The table below holds maximum zone-centre phonon frequency without LO shift and formation energy for 17 crystals of three elements. All values were calculated with PET-MAD-S 1.6+D3(BJ) using UPET 0.3.1.

| crystal | structure | max. phonon at Γ, no LO shift (cm⁻¹) | formation energy (eV/atom) |
|---|---|---|---|
| AsTeI | P3m1 | 215.07 | -0.257 |
| CaIn2Se4 | I-4 | 230.49 | -1.093 |
| YAl2N3 | P-3m1 | 761.87 | -1.494 |
| Sb4Te3Se3 | Pmn2_1 | 209.96 | -0.191 |
| MgZnTe2 | P-4m2 | 283.75 | -0.801 |
| K5CuS3 | P-62m | 287.07 | -1.083 |
| Al3Sb2As | Imm2 | 343.51 | -0.328 |
| Hf4SeS7 | P3m1 | 328.48 | -1.856 |
| LiC2N3 | Cmcm | 2375.39 | -0.189 |
| K3PS4 | I-42m | 536.19 | -1.125 |
| InB7N8 | Cmm2 | 1584.37 | -0.874 |
| LuSc3N4 | P-43m | 604.25 | -1.887 |
| GaIn5Sb6 | P-4m2 | 205.11 | -0.199 |
| YGa2N3 | P-3m1 | 672.56 | -0.770 |
| Sb4Se3S3 | Pm | 314.69 | -0.330 |
| TiSi4C5 | R3m | 902.59 | -0.303 |
| Ga2TeSe | P6_3mc | 296.10 | -0.536 |

The highest maximum zone-centre phonon frequency without LO shift belongs to LiC2N3 (2375.39 cm⁻¹) and the lowest to GaIn5Sb6 (205.11 cm⁻¹). In this set, maximum zone-centre phonon frequency without LO shift does not follow formation energy in any clear way. Pair Sb4Te3Se3/LiC2N3. Formation energy: -0.191 eV/atom/-0.189 eV/atom, nearly equal. Maximum zone-centre phonon frequency without LO shift: 209.96 cm⁻¹/2375.39 cm⁻¹, clearly apart.